# Longitudinal speed of sound, mean nearest-neighbour distance and Debye temperature: results for crystals that contain lutetium

The table below lists longitudinal speed of sound, mean nearest-neighbour distance and Debye temperature for 11 crystals that contain lutetium, calculated with MACE-MPA-0 in MACE 0.3.16.

```
crystal             longitudinal speed of sound (km/s)  mean nearest-neighbour distance (Å)  elastic Debye temperature (K)
LuAl3O6 (R3)                                     7.389                               1.9128                            638
LuAlGa2O6 (R3)                                   6.329                               1.9512                            506
Lu2Co5RuB4 (Cmmm)                                5.807                               2.2119                            486
LuYSc2O6 (Pm)                                    6.433                               2.1009                            463
LuTa2AlO8 (P2)                                   5.670                               1.9455                            410
CaLu2CrO6 (R-3)                                  5.163                               2.0330                            393
LuAl3 (P6_3/mmc)                                 4.531                               2.8204                            294
LuGa3 (Cu3Au type)                               3.901                               2.9761                            283
Lu3Sb2S (P-3m1)                                  3.761                               2.8986                            242
LuYBiSb (R3m)                                    3.474                               3.0831                            210
LuY (P-3m1)                                      3.348                               3.4266                            190
```

- Debye temperature and mean nearest-neighbour distance tend to move in opposite directions: where Debye temperature is higher, mean nearest-neighbour distance is usually smaller.
- An exception: Lu2Co5RuB4 has a Debye temperature of 486 K against 410 K for LuTa2AlO8, so the higher value, but a mean nearest-neighbour distance of 2.2119 Å against 1.9455 Å, which is larger.
- The largest mean nearest-neighbour distance in the table belongs to LuY at 3.4266 Å, the smallest to LuAl3O6 at 1.9128 Å.